For 9 crystals of space group C2, the mean nearest-neighbour distance, band gap and density were obtained from r2SCAN calculations in the unnamed plane-wave code and are collected in the following table. The mean atomic mass in the table is not a result of the calculations but follows directly from the chemical formula.

| crystal | mean atomic mass (u) | mean nearest-neighbour distance (Å) | band gap (eV) | density (g/cm³) |
|---|---|---|---|---|
| YScF6 | 31.0 | 2.06 | 6.49 | 2.79 |
| Sc4AlInN6 | 33.8 | 2.17 | 1.45 | 5.06 |
| Sc4AlGaN6 | 30.0 | 2.15 | 1.14 | 4.72 |
| Sr3Cu2PbO6 | 57.8 | 2.14 | 0.94 | 6.56 |
| YSc3Al2N6 | 30.1 | 2.13 | 0.92 | 4.55 |
| CaCo2Si4O12 | 24.3 | 1.69 | 0.49 | 3.62 |
| Sn9Pb | 127.6 | 3.03 | 0.00 | 7.54 |
| Ti3TaSi6Ge2 | 53.2 | 2.55 | 0.00 | 6.09 |
| AuPd5C2 | 94.1 | 2.07 | 0.00 | 11.54 |

A higher density is generally accompanied by a higher mean atomic mass, although the trend is not strict. This tendency does not hold for Sc4AlGaN6 and YScF6. Although Sc4AlGaN6 has the higher density of the two (4.72 g/cm³ against 2.79 g/cm³), its mean atomic mass, 30.0 u, is lower than that of YScF6, 31.0 u. Although the atoms of YScF6 are heavier, YScF6 is less dense than Sc4AlGaN6. This is explained by the larger volume per atom of YScF6, 18.5 Å³ against 10.6 Å³, since the density is given by the mean atomic mass divided by the volume per atom. When the crystals are grouped, the 4 that contain scandium show a mean density of 4.28 g/cm³, while the remainder show 7.07 g/cm³. The highest density in the table is found for AuPd5C2 (11.54 g/cm³), and the lowest for YScF6 (2.79 g/cm³).